For 7 crystals of space group Pbam that contain antimony I calculated lattice parameter c, net spin moment per atom and volume per atom with PBE. The runs were done in VASP, and the results are in the table. The mean atomic mass is not a calculated result. It follows directly from the formula.

| crystal | c (Å) | mean atomic mass (u) | net moment per atom (μB) | volume per atom (Å³) |
|---|---|---|---|---|
| Ba2Ca3Co2Sb6 | 4.50 | 95.64 | 0.2 | 31.18 |
| Ga2NiRh4Sb | 4.04 | 91.44 | 0.0 | 14.75 |
| Ba3Mn4Bi6Sb2 | 4.12 | 141.94 | 0.9 | 31.96 |
| Ca5Cr2Sb6 | 4.55 | 79.61 | 0.0 | 29.33 |
| Ca5Mn2Sb6 | 4.46 | 80.06 | 0.6 | 29.41 |
| Ca5Ni2Sb6 | 4.32 | 80.64 | 0.0 | 28.20 |
| Ca5Fe2Sb6 | 4.37 | 80.20 | 0.5 | 28.83 |

Crystals with a larger net spin moment per atom tend to have a larger volume per atom as well, though not without exceptions. Ca5Mn2Sb6 goes against this: its net spin moment per atom is larger than that of Ba2Ca3Co2Sb6 (0.6 μB against 0.2 μB), yet its volume per atom is smaller (29.41 Å³ against 31.18 Å³).

With PBE, volumes are usually a bit larger than measured. The densities are a bit low as a result.